# Films that contain magnesium: ionisation energy and band gap

We calculated ionisation energy and band gap for 8 films that contain magnesium with PBE. CP2K 2026.2 was used for all runs. The results are listed below. The geometries used here come from a prior PBEsol relaxation.

\begin{tabular}{lrrrr}
\hline
crystal & crystal structure & film & ionisation energy (eV) & band gap (eV) \\
\hline
MgTa2O6(001) & P4\_2/mnm & 9.2 Å & 7.637 & 2.66 \\
MgGaInO4(11-20) & R3m & 6.7 Å & 6.158 & 1.85 \\
MgZnSe2(11-20) & – & 10 Å, Se at the surface & 5.921 & 2.32 \\
MgCoF4(010) & Cmmm & 6.6 Å & 5.609 & 0.81 \\
ScAlMgO4(11-20) & R3m & 4.9 Å & 5.354 & 3.42 \\
MgZn2Te2Se(010) & Imm2 & 6.4 Å & 5.196 & 1.50 \\
Mg2Si(111) & antifluorite & 14.6 Å & 3.257 & 0.73 \\
LiMgN(001) & Pnma & 10.0 Å & 2.837 & 0.48 \\
\hline
\end{tabular}

MgTa2O6(001) has the highest ionisation energy in the table, at 7.637 eV. LiMgN(001) has the lowest, at 2.837 eV. The band gap and the ionisation energy tend to increase together in this table. An exception: ScAlMgO4(11-20) has a larger band gap than MgGaInO4(11-20) (3.42 eV against 1.85 eV), yet its ionisation energy of 5.354 eV is lower than the 6.158 eV of MgGaInO4(11-20).